## Computed density of states near the Fermi level and surface energy of films with (110) faces

The density of states near the Fermi level and surface energy of 8 films with (110) faces were determined by LDA calculations in VASP 6.6.1 and are presented below.

```
crystal       crystal structure    film  DOS within 0.2 eV of the Fermi level (states/eV per atom)  surface energy (J/m²)
Al5Co2(110)                C2/m  10.4 Å                                                        0.6                  1.984
Al2CoNi(110)             P4/mmm   5.9 Å                                                        0.6                  2.154
TiWSi4(110)                F222   4.0 Å                                                        0.6                  2.248
AlIr(110)             CsCl type   4.2 Å                                                        0.8                  2.512
NbAlRu2(110)            Heusler   6.4 Å                                                        0.8                  2.899
TiN(110)              rock salt   8.9 Å                                                        0.4                  3.195
HfN(110)              rock salt   9.5 Å                                                        0.4                  3.217
Mo(110)                     bcc  13.2 Å                                                        0.8                  3.268
```

The surface energy and the density of states near the Fermi level do not appear to be correlated in any systematic way for these crystals. Among the crystals considered, Mo(110) has the highest surface energy (3.268 J/m²), while Al5Co2(110) has the lowest (1.984 J/m²). Separating the 4 crystals that contain aluminium from the rest gives mean surface energy values of 2.387 J/m² and 2.982 J/m², respectively.